Calculated volume per atom and band gap for crystals that contain sulfur

The table lists the volume per atom and band gap of 11 crystals that contain sulfur, calculated with AM05 in SIESTA 5.4.2.

<table>
<tr><th>crystal</th><th>structure</th><th>volume per atom (Å³)</th><th>band gap (eV)</th></tr>
<tr><td>Li8SeS3</td><td>Pm-3m</td><td>16.28</td><td>3.1</td></tr>
<tr><td>Na8SeS3</td><td>Pm-3m</td><td>24.32</td><td>2.4</td></tr>
<tr><td>Mg2SeS</td><td>P4/mmm</td><td>19.29</td><td>2.2</td></tr>
<tr><td>BaCa3S4</td><td>Pm-3m</td><td>25.66</td><td>2.0</td></tr>
<tr><td>ZnCd3S4</td><td>Pm</td><td>23.71</td><td>1.5</td></tr>
<tr><td>Sc2GaInS6</td><td>P-3m1</td><td>22.26</td><td>0.5</td></tr>
<tr><td>Hg2TeS</td><td>P3m1</td><td>30.96</td><td>0.0</td></tr>
<tr><td>Ti2CuS4</td><td>spinel</td><td>17.36</td><td>0.0</td></tr>
<tr><td>BaTiS3</td><td>P4mm</td><td>22.02</td><td>0.0</td></tr>
<tr><td>Ca3SnS</td><td>Pm-3m</td><td>28.88</td><td>0.0</td></tr>
<tr><td>Ag8SeS3</td><td>Pm-3m</td><td>19.88</td><td>0.0</td></tr>
</table>

No clear trend links the volume per atom to the band gap across these crystals. Of all entries, Hg2TeS has the largest volume per atom (30.96 Å³) and Li8SeS3 the smallest volume per atom (16.28 Å³).